The density, band gap and lattice parameter a of crystals of space group P-43m

This table brings together 11 crystals of space group P-43m and their density, band gap and lattice parameter a. The numbers come from r2SCAN+D4 calculations run in the unnamed plane-wave code. The mean atomic mass is included for reference and follows from the formula alone.

| crystal | mean atomic mass (u) | density (g/cm³) | band gap (eV) | a (Å) |
|---|---|---|---|---|
| CuBC4N4 | 17.84 | 1.9 | 3.474 | 5.37 |
| Al3InN4 | 31.47 | 4.6 | 3.059 | 4.51 |
| Be4S3O | 18.53 | 2.5 | 2.963 | 4.60 |
| Zn3CdS4 | 54.60 | 4.4 | 2.340 | 5.49 |
| Al3InAs4 | 61.93 | 4.3 | 1.914 | 5.76 |
| ZnCd3S4 | 66.36 | 4.7 | 1.770 | 5.73 |
| AlIn3N4 | 53.43 | 6.3 | 0.872 | 4.82 |
| Mg3Cd3As4 | 70.98 | 4.9 | 0.449 | 6.22 |
| GaIn3As4 | 89.23 | 5.6 | 0.274 | 5.98 |
| In4Sb3As | 112.44 | 5.6 | 0.000 | 6.42 |
| Cu3AsSe4 | 72.68 | 5.7 | 0.000 | 5.53 |

The density ranges from 1.9 g/cm³ for CuBC4N4 up to 6.3 g/cm³ for AlIn3N4. As a rule of thumb, the density tends to be lower where the band gap is larger. There are exceptions. Not all crystals follow this pattern. The band gap is larger for AlIn3N4 (0.872 eV) than for In4Sb3As (0.000 eV), whereas the density of AlIn3N4 (6.3 g/cm³) is higher than that of In4Sb3As (5.6 g/cm³). Taking the 5 crystals that contain indium on their own, their density averages 5.3 g/cm³. For the remaining crystals the mean is 4.0 g/cm³.